For 7 crystals of space group R-3m, we calculated the volume per atom, formation energy and density of states near the Fermi level. The calculations used HSE06 and were carried out in the unnamed plane-wave code. The mean atomic mass is not a computed result. It follows directly from each formula.

| crystal | volume per atom (Å³) | formation energy (eV/atom) | DOS within 0.2 eV of the Fermi level (states/eV per atom) | mean atomic mass (u) |
|---|---|---|---|---|
| CoNiO2 | 9.43 | −1.158 | 0.08 | 37 |
| PdRhO2 | 11.88 | −0.768 | 0.09 | 60 |
| Zn2InN | 15.45 | 0.215 | 0.22 | 65 |
| NiAuO2 | 11.54 | −0.679 | 0.36 | 72 |
| Zr3Mo2 | 19.66 | −0.006 | 0.65 | 93 |
| TaPd | 16.34 | −0.172 | 0.75 | 144 |
| Pd5Pt3 | 14.90 | −0.028 | 1.40 | 140 |

There is a clear tendency here. The density of states near the Fermi level is usually higher when the mean atomic mass is higher. TaPd and Pd5Pt3 go against this tendency. TaPd has the higher mean atomic mass, 144 u against 140 u. Yet its density of states near the Fermi level is lower, 0.75 states/eV per atom against 1.40 states/eV per atom.